For 9 films that contain oxygen, we calculated the electron affinity, ionisation energy, mean nearest-neighbour distance and surface energy with PBE, using Quantum ESPRESSO 7.5. The results are collected in the table below.

| crystal | crystal structure | film | electron affinity (eV) | ionisation energy (eV) | mean nearest-neighbour distance (Å) | surface energy (J/m²) |
|---|---|---|---|---|---|---|
| CaO(110) | rock salt | 8.6 Å | 1.56 | 3.54 | 2.31 | 1.503 |
| Mg3Zn2O5(100) | C2/m | 4.4 Å | 4.04 | 4.35 | 1.90 | 2.268 |
| SrCu2O3(100) | Cmmm | 4.0 Å | 4.43 | 4.46 | 1.95 | 0.806 |
| Ba2ZnMoO6(110) | Fm-3m | 5.8 Å | 3.16 | 5.28 | 2.07 | 0.653 |
| YScO3(100) | Pnma | 11.5 Å | 2.44 | 5.86 | 2.09 | 1.175 |
| HfTiO4(001) | P2/c | 10.2 Å | 3.81 | 6.04 | 1.95 | 1.048 |
| BaWO4(001) | I4_1/a | 12.9 Å | 2.42 | 6.94 | 1.96 | 0.334 |
| Ga2O3(0001) | R-3c | 6.8 Å | 4.21 | 7.07 | 1.89 | 0.823 |
| ZrO2(100) | I4_1/amd | 4.0 Å | 3.07 | 7.10 | 1.99 | 0.746 |

As a rule, the electron affinity tends to be smaller where the mean nearest-neighbour distance is larger. An example that does not fit is Ba2ZnMoO6(110), whose mean nearest-neighbour distance (2.07 Å) is larger than that of BaWO4(001) (1.96 Å), although its electron affinity (3.16 eV) is larger than that of BaWO4(001) (2.42 eV). With 1.95 Å and 1.96 Å, SrCu2O3(100) and BaWO4(001) are nearly equal in mean nearest-neighbour distance, yet the electron affinity is 4.43 eV for SrCu2O3(100) and 2.42 eV for BaWO4(001). Of all entries, SrCu2O3(100) has the largest electron affinity (4.43 eV), while CaO(110) has the smallest (1.56 eV).